Density of states near the Fermi level, net spin moment per atom and surface energy of films with (110) faces

Here we have 6 films with (110) faces, and the table gives their density of states near the Fermi level, net spin moment per atom and surface energy as we calculate them with PBEsol in VASP.

| crystal | crystal structure | film | DOS within 0.2 eV of the Fermi level (states/eV per atom) | net moment per atom (μB) | surface energy (J/m²) |
|---|---|---|---|---|---|
| HfTiCrN3(110) | I4mm | 6.5 Å | 0.3 | 0.434 | 1.386 |
| CoCuAg2(110) | P4mm | 7.7 Å | 0.8 | 0.404 | 1.368 |
| TiFeSb(110) | half-Heusler | 4.2 Å | 0.9 | 0.308 | 1.621 |
| FeNi2(110) | I4/mmm | 7.0 Å | 1.1 | 1.337 | 2.680 |
| MnCo3(110) | P4/mmm | 7.9 Å | 1.2 | 2.054 | 2.543 |
| FeCo2Ni(110) | P4/mmm | 6.9 Å | 1.2 | 1.714 | 2.753 |

Net spin moment per atom and density of states near the Fermi level tend to move together here: a larger net spin moment per atom usually comes with a higher density of states near the Fermi level. HfTiCrN3(110) breaks this: its net spin moment per atom is 0.434 μB against 0.308 μB for TiFeSb(110), so it has the larger net spin moment per atom, yet its density of states near the Fermi level of 0.3 states/eV per atom is lower than the 0.9 states/eV per atom of TiFeSb(110). The 3 crystals that contain cobalt have a mean net spin moment per atom of 1.391 μB, and the others have one of 0.693 μB. The net spin moment per atom runs from 0.308 μB for TiFeSb(110) up to 2.054 μB for MnCo3(110).